Computed values for films that contain arsenic: surface energy and mean nearest-neighbour distance

Using SevenNet-0+D3(BJ) as implemented in SevenNet, the surface energy and mean nearest-neighbour distance were computed for 9 films that contain arsenic. The table summarizes these values.

```
crystal,crystal structure,film,surface energy (J/m²),mean nearest-neighbour distance (Å)
BAsO4(100),I-4,4.6 Å,1.516,1.51
Mg2As2O7(110),C2/m,15.3 Å,0.752,1.77
B2SbAs(11-20),P3m1,7.1 Å,1.158,2.09
Al5As2P3(11-20),R3m,5.9 Å,0.995,2.35
AlAs(110),zinc blende,6.1 Å,0.846,2.42
AlGa3Sb2As2(11-20),P3m1,10.5 Å,0.615,2.50
GaIn2As3(010),Cc,19.0 Å,0.660,2.52
AlIn2SbAs2(010),Imm2,6.5 Å,0.630,2.59
GaIn4Sb3As2(010),Cm,8.9 Å,0.526,2.65
```

Crystals with a higher surface energy tend to have a smaller mean nearest-neighbour distance, although the relation is not strict. The comparison of Al5As2P3(11-20) with Mg2As2O7(110) runs against this pattern. Although Al5As2P3(11-20) has a higher surface energy (0.995 J/m² versus 0.752 J/m²), its mean nearest-neighbour distance of 2.35 Å is larger than that of Mg2As2O7(110) (1.77 Å). The values of surface energy span the interval between GaIn4Sb3As2(010), at 0.526 J/m², and BAsO4(100), at 1.516 J/m². If the table is divided into the 3 crystals that contain gallium and the others, the mean surface energy of the two groups is 0.600 J/m² and 0.983 J/m² respectively.